## Crystals that contain ruthenium compared by Debye temperature, Grüneisen parameter and heat capacity at 300 K

For 15 crystals that contain ruthenium, the Debye temperature, Grüneisen parameter and heat capacity at 300 K listed here come from calculations with PBEsol, carried out in VASP 6.6.1. The mean atomic mass listed in the table is not a result of the calculations. It follows directly from the chemical formula.

| crystal | structure | elastic Debye temperature (K) | Grüneisen parameter at 300 K | isobaric heat capacity at 300 K (J/(K·mol of atoms)) | mean atomic mass (u) |
|---|---|---|---|---|---|
| Sc4Cu3Ru | Im-3m | 368 | 1.682 | 24.58 | 59 |
| Al8Ru3Os | Immm | 596 | 1.712 | 21.84 | 59 |
| TiRu | CsCl type | 499 | 1.678 | 23.07 | 74 |
| YRu2P2 | I4/mmm | 501 | 1.841 | 22.63 | 71 |
| AlRu | NiAs type | 421 | 2.225 | 23.58 | 64 |
| Ru4Si3Ge | R3 | 485 | 1.378 | 22.05 | 70 |
| ScZrRu2 | P4/mmm | 405 | 1.689 | 23.87 | 85 |
| Ir3Ru | Cu3Au type | 484 | 2.445 | 24.69 | 169 |
| Nb4FeRu3Sb4 | P-43m | 360 | 1.626 | 23.38 | 101 |
| Ti4BeRu3 | Im-3m | 519 | 1.605 | 22.61 | 63 |
| Ti2BeRu | P4/mmm | 518 | 1.501 | 22.09 | 51 |
| Al4Ru3Os | Im-3m | 497 | 1.878 | 22.95 | 75 |
| Ti2AlRu | P4/mmm | 400 | 1.893 | 23.70 | 56 |
| BaRu2As2 | I4/mmm | 290 | 1.277 | 23.89 | 98 |
| GaRu | CsCl type | 437 | 2.383 | 24.62 | 85 |

- In most cases, the crystals with the higher Debye temperature turn out to be the ones with the lower heat capacity at 300 K.
- The comparison between Ir3Ru and Nb4FeRu3Sb4 breaks the pattern. The Debye temperature is 484 K for Ir3Ru and 360 K for Nb4FeRu3Sb4, but the heat capacity at 300 K of Ir3Ru, 24.69 J/(K·mol of atoms), is higher than the 23.38 J/(K·mol of atoms) found for Nb4FeRu3Sb4.
- Another counterexample comes from YRu2P2 and Ru4Si3Ge. Although YRu2P2 has a higher Debye temperature (501 K versus 485 K), its heat capacity at 300 K is higher than that of Ru4Si3Ge, at 22.63 J/(K·mol of atoms) against 22.05 J/(K·mol of atoms).
- The highest Debye temperature in the table belongs to Al8Ru3Os, at 596 K, while BaRu2As2 sits at the other end with 290 K.